This entry collects 12 elemental crystals. For each one, the transverse speed of sound, longitudinal speed of sound, Poisson's ratio and mean nearest-neighbour distance were calculated with GFN1-xTB, and the runs were done in tblite.

| crystal | structure | transverse speed of sound (km/s) | longitudinal speed of sound (km/s) | Poisson's ratio | mean nearest-neighbour distance (Å) |
|---|---|---|---|---|---|
| Ge | Pm-3m | 2.171 | 4.76 | 0.37 | 2.71 |
| Ge | R-3 | 2.513 | 4.42 | 0.26 | 2.46 |
| Ti | fcc | 3.745 | 7.33 | 0.32 | 2.96 |
| W | bcc | 2.820 | 5.15 | 0.29 | 2.81 |
| Ag | hcp | 1.622 | 3.93 | 0.40 | 2.98 |
| Ge | Cmcm | 2.354 | 4.53 | 0.32 | 2.49 |
| Ir | hcp | 1.832 | 3.81 | 0.35 | 2.76 |
| Ru | hcp | 3.504 | 5.87 | 0.22 | 2.69 |
| Ir | fcc | 2.288 | 4.14 | 0.28 | 2.78 |
| Rh | hcp | 1.815 | 4.53 | 0.40 | 2.71 |
| Ru | fcc | 3.555 | 5.89 | 0.21 | 2.71 |
| C | diamond | 11.910 | 18.36 | 0.14 | 1.53 |

- The highest transverse speed of sound in the table belongs to C, at 11.910 km/s. At the other end, Ag has the lowest transverse speed of sound, at 1.622 km/s.
- Looking down the table, you will see that a higher longitudinal speed of sound mostly comes with a higher transverse speed of sound, although not in every case.
- Ge (R-3) runs against this trend. Its transverse speed of sound is higher than that of Ge (Pm-3m) (2.513 km/s against 2.171 km/s), yet its longitudinal speed of sound is lower (4.42 km/s against 4.76 km/s).